Elemental crystals and their calculated Fermi velocity and density of states near the Fermi level

The following table reports calculated values of the Fermi velocity and density of states near the Fermi level for 10 elemental crystals, obtained at the LDA level in FLEUR. The geometries entering these calculations stem from an earlier relaxation with PBE.

| crystal | mean Fermi velocity (×10⁵ m/s) | DOS within 0.2 eV of the Fermi level (states/eV per atom) |
|---|---|---|
| Ag (I4/mmm) | 13.8 | 0.3 |
| Ag (P6_3/mmc) | 13.5 | 0.3 |
| Ge (I4_1/amd) | 13.1 | 0.4 |
| Se (Pm-3m) | 15.7 | 0.5 |
| Ti (I4/mmm) | 3.1 | 2.0 |
| Pt (fcc) | 4.2 | 1.9 |
| Cd (hcp) | 12.7 | 0.3 |
| Tc (fcc) | 6.7 | 1.1 |
| Cu (hcp) | 9.7 | 0.3 |
| Co (fcc) | 3.5 | 1.2 |

At one end of the range of Fermi velocities stands Se with 15.7 ×10⁵ m/s, at the other Ti with 3.1 ×10⁵ m/s. In most of these crystals a higher Fermi velocity is matched by a lower density of states near the Fermi level, although this holds as a tendency rather than a rule. One departure from the trend concerns Se and Cd. Although the Fermi velocity of Se is higher, at 15.7 ×10⁵ m/s compared with 12.7 ×10⁵ m/s, its density of states near the Fermi level is higher, 0.5 states/eV per atom against 0.3 states/eV per atom.